# Results for crystals of space group P6/mmm: density and volume per atom

Using the unnamed code at the PBE level, the density and volume per atom were computed for 11 crystals of space group P6/mmm, and the table below reports them. The mean atomic mass listed here is derived from the formula, not computed by the workflow.

| crystal | density (g/cm³) | mean atomic mass (u) | volume per atom (Å³) |
|---|---|---|---|
| AgAs2 | 7.32 | 85.90 | 19.5 |
| Ru2C | 8.41 | 71.38 | 14.1 |
| ZnSn2N2 | 6.33 | 66.16 | 17.4 |
| V2Br | 6.23 | 60.60 | 16.1 |
| Co | 8.14 | 58.93 | 12.0 |
| Ga3S2 | 4.47 | 54.66 | 20.3 |
| Ti | 4.63 | 47.87 | 17.2 |
| Be2CdS2 | 2.76 | 38.91 | 23.4 |
| Sc3BN2 | 3.67 | 28.95 | 13.1 |
| TiAl2C2 | 2.25 | 25.17 | 18.6 |
| LiH5 | 0.29 | 2.00 | 11.3 |

Within this set of crystals, the volume per atom does not depend on the mean atomic mass in any evident manner. The largest volume per atom in this set belongs to Be2CdS2 (23.4 Å³), and the smallest volume per atom belongs to LiH5 (11.3 Å³).

With PBE, the calculated volumes are usually a little larger than measured, so the densities are a little too low.